Values of elastic constant C13, shear modulus and elastic constant C11 are given for 17 crystals of three elements. They were obtained from CHGNet 0.3.0 calculations run in the chgnet package. Mean atomic masses are derived from the formulas, not from the calculations.

```
crystal   structure  C13 (GPa)  mean atomic mass (u)  shear modulus (GPa)  C11 (GPa)
LiInTe2       I-42d       31.3                    94                 1.81         33
BaCd2As2      P-3m1       27.7                   102                 4.15         40
Zn2SeS        P-4m2       31.7                    60                19.59         58
Mg2SeS        P-4m2       49.7                    40                 6.53         62
ZnSiP2        I-42d       46.5                    39                15.23         68
LiCrS2        P-3m1       37.1                    31                24.85        108
MgCd2O3        P3m1       71.6                    50                13.74        111
NaSbO3          R-3       29.2                    39                24.90        132
MgCoO2         P3m1       72.0                    29                28.70        132
MnNi2O3       P-3m1       71.5                    37                47.73        162
Ba2ZrO4      I4/mmm       63.8                    61                44.22        192
CdCuO2       P4/mmm      104.4                    52                35.88        198
Al2MoO6    P4_2/mnm      132.1                    27                86.99        232
CaCuO2       P4/mmm       34.7                    34                45.97        247
AlFeO3          R3c       93.4                    26                73.94        268
MgBe2N2       P-3m1      112.2                    14                96.18        305
HfGeO4         R-3m      234.0                    53                58.57        371
```

The elastic constant C13 ranges from 27.7 GPa for BaCd2As2 to 234.0 GPa for HfGeO4. The table shows a broad positive relation between elastic constant C13 and elastic constant C11: a higher elastic constant C13 usually accompanies a higher elastic constant C11. The trend does not hold for MgCd2O3 relative to CaCuO2: elastic constant C13 71.6 GPa against 34.7 GPa, elastic constant C11 111 GPa against 247 GPa. The crystal with the higher elastic constant C13 thus has the lower elastic constant C11. Mg2SeS and NaSbO3 also depart from the tendency. Mg2SeS has the higher elastic constant C13 (49.7 GPa against 29.2 GPa), but its elastic constant C11, 62 GPa, is lower than that of NaSbO3, 132 GPa.